Here 10 point defects in crystals that contain platinum appear with their defect formation energy and density of states near the Fermi level, each computed with PBE using Quantum ESPRESSO 7.5.

| crystal | crystal structure | defect | defect formation energy (eV) | DOS within 0.4 eV of the Fermi level (states/eV per atom) |
|---|---|---|---|---|
| Al10CuPt4 | I4/mmm | Pt vacancy (site 1 of 2), cell of 29 atoms | 3.65 | 0.4 |
| CaPt3O4 | Pm-3n | O vacancy, cell of 31 atoms | 2.60 | 0.3 |
| CuPt7 | Fm-3m | N interstitial, cell of 33 atoms | 2.50 | 1.1 |
| SrPt2 | cubic Laves | Pt vacancy, cell of 23 atoms | 2.01 | 0.6 |
| Pd3Pt3Si2Ge | P-62m | Si-on-Pd antisite, cell of 27 atoms | 1.55 | 0.3 |
| PtTeSe | P3m1 | Se-on-Pt antisite, cell of 27 atoms | 1.42 | 0.3 |
| Pt2Rh | CdI2 type | Rh vacancy, +1.5% biaxial strain in the (0001) plane, cell of 26 atoms | 1.30 | 1.6 |
| Pt4Si3Ge3 | P-6m2 | Ge vacancy (7-fold site), cell of 29 atoms | 0.66 | 0.3 |
| PtTe | R-3m | Te-on-Pt antisite, cell of 28 atoms | 0.46 | 0.5 |
| Co3PtSi3Ge | R3 | Co-on-Pt antisite, cell of 32 atoms | -0.66 | 0.4 |

Sorting by the defect formation energy leaves the density of states near the Fermi level without any clear pattern. We treat the defects as neutral and take the pure elements as the source and sink of exchanged atoms.